Computed Young's modulus, elastic constant C44 and longitudinal speed of sound, crystals of space group R-3c

The table lists the Young's modulus, elastic constant C44 and longitudinal speed of sound of 7 crystals of space group R-3c, calculated with MACE-MPA-0 in MACE 0.3.16. The mean atomic mass is not a calculated result. It follows from the formula.

| crystal | Young's modulus (GPa) | mean atomic mass (u) | C44 (GPa) | longitudinal speed of sound (km/s) |
|---|---|---|---|---|
| AlBO3 | 321.00 | 17 | 94.83 | 10.6 |
| MgOsO3 | 134.93 | 53 | 62.28 | 5.4 |
| ScInO3 | 128.08 | 42 | 59.89 | 6.1 |
| Zr3C | 114.51 | 71 | 43.89 | 5.3 |
| CuBiO3 | 88.21 | 64 | 43.49 | 4.1 |
| Cu5W | 143.51 | 84 | 42.46 | 4.8 |
| Cu5Mo | 126.38 | 69 | 36.14 | 5.0 |

As a tendency, the elastic constant C44 is higher where the longitudinal speed of sound is higher. Cu5Mo and CuBiO3 go against it. Although the longitudinal speed of sound of Cu5Mo (5.0 km/s) is higher than that of CuBiO3 (4.1 km/s), its elastic constant C44 (36.14 GPa) is lower than the 43.49 GPa of CuBiO3.